Reading a table of density and volume per atom for crystals that contain gallium

We calculated the density and volume per atom of 11 crystals that contain gallium with PET-OMat-S, running the calculations in UPET. The table gathers the results. The mean atomic mass is listed for convenience. It is taken from the formula, not from the calculations.

```
crystal      structure  density (g/cm³)  volume per atom (Å³)  mean atomic mass (u)
LuAl2GaO6           Cm            5.719                11.458                  39.5
Mg3Ga2N4          C2/c            4.224                11.722                  29.8
YGaIn2N4          Pmm2            7.197                12.813                  55.5
Al5Ga5As2C6       P3m1            4.559                14.275                  39.2
AlGaBP3         C222_1            3.201                17.331                  33.4
BaGa2H2          P-3m1            5.160                17.943                  55.8
Sr6AlGaN6          P-6            4.279                19.583                  50.5
GaMo4Se8         F-43m            6.640                20.878                  83.5
Al3GaP4             Cc            2.729                20.884                  34.3
Al3GaAs2P2       P-4m2            3.393                22.173                  45.3
GaIn2As2P        I-4m2            4.994                26.608                  80.0
```

There is a tendency here, though not a strict law. A higher mean atomic mass generally goes with a higher density. Sr6AlGaN6 and LuAl2GaO6 run against this tendency. Sr6AlGaN6 has the higher mean atomic mass of the two (50.5 u and 39.5 u), while its density is lower (4.279 g/cm³ and 5.719 g/cm³). The atoms of Sr6AlGaN6 take up more room than those of LuAl2GaO6, at 19.583 Å³ against 11.458 Å³. That is why Sr6AlGaN6 is less dense, even though its atoms are heavier. The 4 crystals that contain phosphorus have a mean density of 3.579 g/cm³. For the others the mean is 5.397 g/cm³. For density, the table runs from 2.729 g/cm³ for Al3GaP4 up to 7.197 g/cm³ for YGaIn2N4. We cannot tell from these calculations whether all of the crystals can be made. Some of them exist only on paper.